# Results for crystals of three elements, mean nearest-neighbour distance, density and minimum direct gap

For 20 crystals of three elements I computed the mean nearest-neighbour distance, density and minimum direct gap with r2SCAN in GPAW 26.7.0, and the results are collected in the table below.

<table>
<tr><th>crystal</th><th>structure</th><th>mean nearest-neighbour distance (Å)</th><th>density (g/cm³)</th><th>minimum direct gap (eV)</th></tr>
<tr><td>Na3NbS4</td><td>P-43m</td><td>2.485</td><td>1.47</td><td>3.375</td></tr>
<tr><td>AlAsO4</td><td>I-4</td><td>1.700</td><td>2.82</td><td>5.278</td></tr>
<tr><td>K2PdF4</td><td>P4/mmm</td><td>2.202</td><td>3.37</td><td>1.728</td></tr>
<tr><td>Li3SbTe4</td><td>P-43m</td><td>2.771</td><td>3.44</td><td>1.186</td></tr>
<tr><td>Cs2PdCl6</td><td>Fm-3m</td><td>2.631</td><td>3.56</td><td>1.633</td></tr>
<tr><td>Cs2GeH6</td><td>Fm-3m</td><td>1.999</td><td>3.59</td><td>2.380</td></tr>
<tr><td>Ca2ZnN2</td><td>I4/mmm</td><td>2.055</td><td>3.59</td><td>1.351</td></tr>
<tr><td>Rb2CO3</td><td>P6_3/mcm</td><td>1.835</td><td>3.72</td><td>4.503</td></tr>
<tr><td>KZnF3</td><td>cubic perovskite</td><td>2.191</td><td>4.05</td><td>6.607</td></tr>
<tr><td>SrZrO2</td><td>R3m</td><td>2.136</td><td>4.58</td><td>0.843</td></tr>
<tr><td>GaAlN2</td><td>R3m</td><td>1.907</td><td>4.67</td><td>3.209</td></tr>
<tr><td>Ba2NCl</td><td>R-3m</td><td>2.936</td><td>4.79</td><td>1.276</td></tr>
<tr><td>TlGeI3</td><td>R3m</td><td>2.892</td><td>5.00</td><td>1.090</td></tr>
<tr><td>SrGa2Te4</td><td>Cccm</td><td>2.751</td><td>5.20</td><td>0.888</td></tr>
<tr><td>Y2MgO4</td><td>I4/mmm</td><td>2.029</td><td>5.31</td><td>3.640</td></tr>
<tr><td>SrCd2Sb2</td><td>P-3m1</td><td>2.985</td><td>6.02</td><td>0.393</td></tr>
<tr><td>HfSi3O8</td><td>C2/m</td><td>1.811</td><td>6.04</td><td>4.086</td></tr>
<tr><td>HgZnTe2</td><td>P-4m2</td><td>2.704</td><td>6.81</td><td>0.553</td></tr>
<tr><td>VTl3Se4</td><td>I-43m</td><td>2.622</td><td>6.84</td><td>1.815</td></tr>
<tr><td>NaTlO2</td><td>R-3m</td><td>2.340</td><td>8.02</td><td>1.174</td></tr>
</table>

Looking at the minimum direct gap, the extremes are KZnF3 at 6.607 eV and SrCd2Sb2 at 0.393 eV. On the whole, a larger mean nearest-neighbour distance goes along with a smaller minimum direct gap in this set.

This does not hold for Cs2PdCl6 and SrZrO2: the mean nearest-neighbour distance of Cs2PdCl6 is larger (2.631 Å compared with 2.136 Å), but its minimum direct gap is larger, 1.633 eV against 0.843 eV. A further case that does not fit is Na3NbS4 compared with Ca2ZnN2: even with the larger mean nearest-neighbour distance of the two, 2.485 Å against 2.055 Å, Na3NbS4 shows a larger minimum direct gap of 3.375 eV, while Ca2ZnN2 sits at 1.351 eV. Splitting the table, the 3 crystals that contain strontium come to a mean minimum direct gap of 0.708 eV, and the others to 2.640 eV.